**Table of c-axis product of resistivity and mean free path and formation energy for crystals that contain phosphorus**

We calculated the c-axis product of resistivity and mean free path and formation energy of 9 crystals that contain phosphorus with PBEsol in GPAW. The results are collected in the table below. Unlike the other columns, the mean atomic mass is fixed by the formula and needs no calculation.

<table>
<tr><th>crystal</th><th>mean atomic mass (u)</th><th>c-axis product of resistivity and mean free path (×10⁻¹⁶ Ω m²)</th><th>formation energy (eV/atom)</th></tr>
<tr><td>TaSiP (P4/nmm)</td><td>80.0</td><td>31.444</td><td>-0.716</td></tr>
<tr><td>BaRu2P2 (I4/mmm)</td><td>80.3</td><td>28.922</td><td>-0.963</td></tr>
<tr><td>Hf2PC (R-3m)</td><td>100.0</td><td>28.163</td><td>-1.133</td></tr>
<tr><td>LiCu2P2 (I4/mmm)</td><td>39.2</td><td>16.357</td><td>-0.356</td></tr>
<tr><td>TaVMoP3 (P-6)</td><td>70.1</td><td>15.300</td><td>-0.888</td></tr>
<tr><td>NbVPC (R3m)</td><td>46.7</td><td>14.731</td><td>-0.656</td></tr>
<tr><td>ScP2 (P6/mmm)</td><td>35.6</td><td>13.146</td><td>-0.599</td></tr>
<tr><td>In2AsP (R-3m)</td><td>83.9</td><td>9.378</td><td>-0.052</td></tr>
<tr><td>WP (WC type)</td><td>107.4</td><td>8.152</td><td>-0.494</td></tr>
</table>

The table shows a tendency for the c-axis product of resistivity and mean free path to decrease as the formation energy increases. Some crystals do not fit this tendency. TaSiP and Hf2PC do not follow this tendency. TaSiP has the higher formation energy (-0.716 eV/atom against -1.133 eV/atom), but its c-axis product of resistivity and mean free path is larger (31.444 ×10⁻¹⁶ Ω m² against 28.163 ×10⁻¹⁶ Ω m²). Among these crystals, the c-axis product of resistivity and mean free path ranges from 8.152 ×10⁻¹⁶ Ω m² for WP to 31.444 ×10⁻¹⁶ Ω m² for TaSiP.